Overview of point defects in crystals that contain selenium with calculated substitution energy and density of states near the Fermi level

Below are 12 point defects in crystals that contain selenium, each with its substitution energy and density of states near the Fermi level as calculated with PBE+D3(BJ) in GPAW 26.7.0.

```
crystal     crystal structure                      defect  substitution energy (eV)  DOS within 0.4 eV of the Fermi level (states/eV per atom)
Ta2TeSe3                 P3m1  Bi-doped, cell of 36 atoms                      1.72                                                      0.588
HfTiTe2Se2               P2/m  Bi-doped, cell of 24 atoms                      2.16                                                      0.454
Nb2W2Se7S                  Pm  As-doped, cell of 24 atoms                      1.62                                                      0.431
NbMoSe3S                 P3m1   P-doped, cell of 36 atoms                      1.96                                                      0.383
NbWSe3S                  P3m1  Bi-doped, cell of 24 atoms                      1.47                                                      0.323
HfTiSe3S                 P3m1  Sb-doped, cell of 24 atoms                      1.81                                                      0.313
ZrTeSe                  P-3m1  Cl-doped, cell of 24 atoms                     -0.54                                                      0.308
TaSn2Se6                P-3m1  Sb-doped, cell of 36 atoms                      0.77                                                      0.299
TiMoSe4                 P-6m2   S-doped, cell of 24 atoms                     -0.40                                                      0.277
TaWMo2Se8                Pmm2   I-doped, cell of 24 atoms                      0.85                                                      0.251
Hf2Te2SeS                P3m1  La-doped, cell of 36 atoms                      0.35                                                      0.228
Pt3Se4S2                P-3m1  Al-doped, cell of 36 atoms                     -1.17                                                      0.195
```

Of all entries, Bi-doped Ta2TeSe3 reaches the highest density of states near the Fermi level (0.588 states/eV per atom), while Al-doped Pt3Se4S2 shows the lowest (0.195 states/eV per atom). Where the substitution energy is higher, the density of states near the Fermi level is mostly higher too. Counter to this tendency, the density of states near the Fermi level of I-doped TaWMo2Se8 (0.251 states/eV per atom) is lower than that of Cl-doped ZrTeSe (0.308 states/eV per atom), even though the substitution energy of I-doped TaWMo2Se8 is higher (0.85 eV vs -0.54 eV). The report treats the defects as neutral and takes the pure elements as the source and sink of exchanged atoms.